**Table of volume per atom and lattice parameter c for crystals with the rutile structure**

The values in the following table are the volume per atom and lattice parameter c of 11 crystals with the rutile structure. I obtained them from PBE calculations carried out in Quantum ESPRESSO. Of the quantities listed, only the mean atomic mass is not a calculated value, because it is given by the formula.

```
crystal  volume per atom (Å³)  mean atomic mass (u)  c (Å)
PbI2                   47.927                153.67  4.861
GeI2                   38.342                108.81  4.412
GeSe2                  24.428                 76.86  3.810
GeS2                   20.845                 45.58  3.465
PdO2                   11.249                 46.14  3.205
ZnF2                   12.177                 34.46  3.179
NbO2                   11.957                 41.63  2.919
GeO2                    9.761                 34.88  2.906
MnO2                    9.534                 28.98  2.881
VO2                     9.954                 27.65  2.839
WO2                    11.290                 71.95  2.703
```

Where one crystal has a larger volume per atom than another, its lattice parameter c is usually larger too. WO2 has a larger volume per atom than GeO2 (11.290 Å³ against 9.761 Å³), yet its lattice parameter c is smaller: 2.703 Å against 2.906 Å. I also find the tendency broken by NbO2 and PdO2. The volume per atom of NbO2 is larger, 11.957 Å³ compared with 11.249 Å³ for PdO2, but its lattice parameter c is smaller, at 2.919 Å against 3.205 Å.